Computed minimum direct gap and electron affinity for films with (110) faces

The minimum direct gap and electron affinity of 8 films with (110) faces are listed in the table below. All values were calculated with r2SCAN+D3(BJ) in the unnamed code.

```
crystal       crystal structure                     film  minimum direct gap (eV)  electron affinity (eV)
IrO2(110)              I4_1/amd                    5.5 Å                    0.356                     5.5
Ga2InN3(110)                  –  10 Å, In at the surface                    0.444                     4.3
BeSnP2(110)               I-42d                    5.7 Å                    0.690                     5.1
InCuSe2(110)              I-42d                   10.2 Å                    0.813                     4.3
ZnO(110)               P4_2/mnm                   17.6 Å                    1.341                     4.7
MgHgTe2(110)              I-42d                    9.1 Å                    1.864                     3.8
GaN(110)                      –  10 Å, Ga at the surface                    2.024                     4.0
CdF2(110)              fluorite                    9.5 Å                    3.828                     4.0
```

In most cases, the minimum direct gap is smaller where the electron affinity is larger. An exception to this tendency is provided by ZnO(110) and Ga2InN3(110): ZnO(110) has the larger electron affinity of the two (4.7 eV against 4.3 eV), yet its minimum direct gap (1.341 eV) is larger than that of Ga2InN3(110) (0.444 eV). Values of the minimum direct gap range from 0.356 eV for IrO2(110) to 3.828 eV for CdF2(110).